# Exercise: comparing density and static permittivity across crystals of space group I-4 that contain oxygen

For this exercise, 11 crystals of space group I-4 that contain oxygen were calculated with PBE in VASP, and the table gives their density and static permittivity. The mean atomic mass is taken from the formula, not computed in the calculations.

| crystal | density (g/cm³) | mean atomic mass (u) | static relative permittivity |
|---|---|---|---|
| AlAsO4 | 2.693 | 28 | 4 |
| CsLiTeO4 | 3.682 | 47 | 6 |
| ZrHfTi2O8 | 6.264 | 41 | 30 |
| AlPO4 | 2.093 | 20 | 4 |
| ZrHfSi2O8 | 6.297 | 38 | 16 |
| BeSO4 | 2.362 | 18 | 4 |
| AlNO4 | 2.561 | 17 | 5 |
| CsLiMoO4 | 3.339 | 43 | 7 |
| GeSnO4 | 3.611 | 43 | 6 |
| LiGeBO4 | 3.542 | 22 | 7 |
| Ca2WSeO8 | 4.915 | 39 | 11 |

ZrHfTi2O8 and ZrHfSi2O8 have nearly the same density (6.264 g/cm³ and 6.297 g/cm³), but clearly different static permittivities (30 and 16). On the whole, a higher density goes with a higher static permittivity in this table. Check CsLiTeO4 and CsLiMoO4 for yourself. CsLiTeO4 has the higher density (3.682 g/cm³, against 3.339 g/cm³ for CsLiMoO4), yet its static permittivity (6) is lower than that of CsLiMoO4 (7).